The table covers 15 crystals that contain sulfur. Their mean nearest-neighbour distance, elastic constant C11, bulk modulus and transverse speed of sound were obtained from calculations with LDA in the unnamed code.

| crystal | structure | mean nearest-neighbour distance (Å) | C11 (GPa) | bulk modulus (GPa) | transverse speed of sound (km/s) |
|---|---|---|---|---|---|
| Sn2SeS3 | R-3m | 2.58 | 79.3 | 42.95 | 2.3 |
| TeSO6 | R-3 | 1.69 | 305.1 | 151.19 | 5.1 |
| InPS4 | I-4 | 2.11 | 44.2 | 27.46 | 2.1 |
| BiPS4 | I-4 | 2.18 | 63.9 | 37.21 | 1.4 |
| GeS | rock salt | 2.65 | 211.4 | 76.43 | 3.5 |
| PbS | rock salt | 2.92 | 162.5 | 64.67 | 2.1 |
| Mg6TeSe3S2 | P3m1 | 2.50 | 73.7 | 50.68 | 2.2 |
| MnZnS2 | P4/mmm | 2.44 | 161.3 | 89.36 | 3.2 |
| Zn5CdS5O | P3m1 | 2.22 | 106.9 | 86.11 | 2.1 |
| InMo3S3 | P6_3/m | 2.53 | 41.3 | 48.06 | 2.1 |
| Hg6TeSe3S2 | P3m1 | 2.58 | 77.1 | 57.20 | 1.3 |
| Zn5CdS6 | P3m1 | 2.31 | 124.3 | 81.58 | 2.7 |
| Cd6TeSe3S2 | P3m1 | 2.56 | 79.0 | 57.53 | 1.7 |
| ScAlGa2S6 | R3 | 2.37 | 155.0 | 97.65 | 3.1 |
| Zn6TeSe3S2 | P3m1 | 2.37 | 114.7 | 71.36 | 2.4 |

Where the transverse speed of sound is higher, the elastic constant C11 is usually higher too. InMo3S3 has a higher transverse speed of sound than Hg6TeSe3S2, 2.1 km/s against 1.3 km/s, but a lower elastic constant C11, 41.3 GPa against 77.1 GPa. This runs against the trend.

Likewise, Zn6TeSe3S2 has a higher transverse speed of sound than PbS (2.4 km/s vs. 2.1 km/s) but the lower elastic constant C11 of the two (114.7 GPa vs. 162.5 GPa). Of all entries, the transverse speed of sound is highest for TeSO6, at 5.1 km/s, and lowest for Hg6TeSe3S2, at 1.3 km/s.